**Films with (010) faces: electron affinity, minimum direct gap, mean nearest-neighbour distance and ionisation energy**

This screening covers 17 films with (010) faces. For each crystal, the electron affinity, minimum direct gap, mean nearest-neighbour distance and ionisation energy were computed at the r2SCAN level using VASP.

| crystal | crystal structure | film | electron affinity (eV) | minimum direct gap (eV) | mean nearest-neighbour distance (Å) | ionisation energy (eV) |
|---|---|---|---|---|---|---|
| HfO2(010) | P2_1/c | 10.3 Å | 1.5 | 2.266 | 2.019 | 3.772 |
| OsP2(010) | Pnnm | 17.7 Å | 4.9 | 0.800 | 2.259 | 5.652 |
| PbF2(010) | Pnma | 7.7 Å | 1.9 | 4.982 | 2.339 | 6.855 |
| In3SbAsP(010) | Cm | 4.4 Å | 3.5 | 1.868 | 2.569 | 5.295 |
| CaF2(010) | Pmc2_1 | 16.7 Å | 1.8 | 6.471 | 2.252 | 8.282 |
| AlGa2As3(010) | Imm2 | 12.1 Å | 4.1 | 1.752 | 2.435 | 5.367 |
| PbCl2(010) | Pnma | 9.0 Å | 3.4 | 4.018 | 2.767 | 7.384 |
| AlGa2InP4(010) | Cm | 7.8 Å | 3.7 | 2.191 | 2.348 | 5.766 |
| Ge2BiSbTe5(010) | Cm | 9.1 Å | 4.5 | 0.207 | 2.784 | 4.710 |
| In4AsP3(010) | Cm | 10.5 Å | 3.9 | 1.521 | 2.543 | 5.438 |
| CaAl2O4(010) | P2_1/m | 3.8 Å | 1.2 | 4.471 | 1.918 | 5.556 |
| Ta2O5(010) | Cmmm | 13.0 Å | 4.5 | 2.435 | 1.931 | 5.868 |
| GeSn2N4(010) | P2_1/m | 8.3 Å | 5.5 | 0.388 | 1.898 | 5.868 |
| InI(010) | Cmcm | 6.2 Å | 2.5 | 2.578 | 3.191 | 5.049 |
| CaCl2(010) | Pnnm | 9.7 Å | 2.2 | 6.013 | 2.698 | 8.117 |
| AlIn2Sb2As(010) | Imm2 | 6.6 Å | 4.4 | 0.868 | 2.671 | 4.963 |
| CuAgS(010) | Cmcm | 10.1 Å | 4.4 | 1.108 | 2.267 | 4.952 |

Of all crystals listed, CaF2(010) has the largest minimum direct gap (6.471 eV). Ge2BiSbTe5(010) has the smallest minimum direct gap (0.207 eV). The minimum direct gap generally decreases with increasing electron affinity. This holds for most, though not necessarily all, of the crystals.

An example against the trend is Ta2O5(010). Its electron affinity of 4.5 eV exceeds the 3.9 eV of In4AsP3(010). Its minimum direct gap of 2.435 eV is nonetheless larger than that of In4AsP3(010), which is 1.521 eV. Of the crystals listed, 3 contain calcium. These have a mean minimum direct gap of 5.652 eV, compared with 1.927 eV for the remainder.